Films that contain fluorine, ionisation energy, band gap and electron affinity

Listed below are ionisation energy, band gap and electron affinity of 6 films that contain fluorine. All values were calculated with rSCAN using VASP. Structures come from an earlier relaxation with PBEsol.

| crystal | crystal structure | film | ionisation energy (eV) | band gap (eV) | electron affinity (eV) |
|---|---|---|---|---|---|
| YF3(10-10) | P-3m1 | 17.0 Å | 9.494 | 7.97 | 1.526 |
| LiF(001) | rock salt | 10.0 Å | 8.177 | 7.73 | 0.450 |
| CaHgF4(010) | Cmmm | 11.1 Å | 7.482 | 2.36 | 5.126 |
| Li2PtF6(001) | P4_2/mnm | 4.6 Å | 7.316 | 2.88 | 4.435 |
| SnF2(001) | P4_12_12 | 12.4 Å | 5.977 | 3.76 | 2.218 |
| Sc3C2F(11-20) | P-3m1 | 6.6 Å | 3.419 | 0.95 | 2.464 |

Of all entries, YF3(10-10) has the largest band gap (7.97 eV) and Sc3C2F(11-20) the smallest (0.95 eV). Where the ionisation energy is higher, the band gap is mostly larger too. CaHgF4(010) and SnF2(001) go against this tendency. The ionisation energy of CaHgF4(010) is 7.482 eV and that of SnF2(001) is 5.977 eV, but the band gap of CaHgF4(010), 2.36 eV, is smaller than that of SnF2(001), 3.76 eV.